# Results for crystals of space group P-3: elastic constant C11, lattice parameter a and formation energy

For 6 crystals of space group P-3, we calculated elastic constant C11, lattice parameter a and formation energy with PBE as implemented in GPAW 26.7.0, and the results are collected below.

<table>
<tr><th>crystal</th><th>C11 (GPa)</th><th>a (Å)</th><th>formation energy (eV/atom)</th></tr>
<tr><td>Ag2SnAs2S6</td><td>97.16</td><td>6.483</td><td>-0.1649</td></tr>
<tr><td>Tl2SnAs2S6</td><td>66.90</td><td>6.759</td><td>-0.3137</td></tr>
<tr><td>TiTl2As2S6</td><td>69.29</td><td>6.599</td><td>-0.5477</td></tr>
<tr><td>HfTl2As2S6</td><td>67.09</td><td>6.737</td><td>-0.6270</td></tr>
<tr><td>K2O</td><td>47.38</td><td>7.041</td><td>-0.9539</td></tr>
<tr><td>K2Si2Pb2O7</td><td>97.33</td><td>5.735</td><td>-2.0857</td></tr>
</table>

At one end of the elastic constant C11 range we find K2Si2Pb2O7 with 97.33 GPa, and at the other end K2O with 47.38 GPa. The order by elastic constant C11 is the order by lattice parameter a reversed, for all entries.

These calculations say nothing about whether every crystal here can actually be made. Some are known only on paper.